Here we look at 12 point defects in crystals that contain zinc. Their distance to the site's neighbours and change in volume per atom were calculated with PET-OMAD-S, using UPET, and are given in the table.

| crystal | crystal structure | defect | mean distance to neighbours (Å) | change in volume (%) |
|---|---|---|---|---|
| Mg3ZnO4 | Pmm2 | 16.7% Li, +0.75% biaxial strain in the (010) plane | 2.0852 | -1.43 |
| Zn3SeS2 | Imm2 | Al-doped, cell of 30 atoms | 2.3457 | 0.53 |
| MgZnO2 | Cm | H-doped, cell of 36 atoms | 2.0161 | 0.26 |
| ZnSb | Pbca | 6.25% Ga | 2.7478 | 0.49 |
| MgZn2Te3 | Cm | 25% Al | 2.6407 | -0.61 |
| MgZn3O4 | Amm2 | La-doped, cell of 32 atoms | 2.3035 | 4.27 |
| SrCaZn4P4 | C2/m | Ag-doped, cell of 30 atoms | 2.5197 | 0.61 |
| Sc4Zn2CuIr | R-3m | Zr-doped, cell of 32 atoms | 2.8141 | 0.29 |
| ZnS | zinc blende | 6.25% Br | 2.6141 | 1.95 |
| ZnIr2B2 | I4/mmm | Al-doped, cell of 25 atoms | 2.7353 | 0.19 |
| ZnTe | P6_422 | 8.33% Bi | 2.6587 | 0.56 |
| ZnSnSb2 | I-42d | 25% Al | 2.6683 | -2.58 |

For these crystals, the distance to the site's neighbours does not follow the change in volume per atom in any obvious way. Of all the crystals in the table, La-doped MgZn3O4 has the largest change in volume per atom (4.27 %) and ZnSnSb2 with 25% Al the smallest (-2.58 %).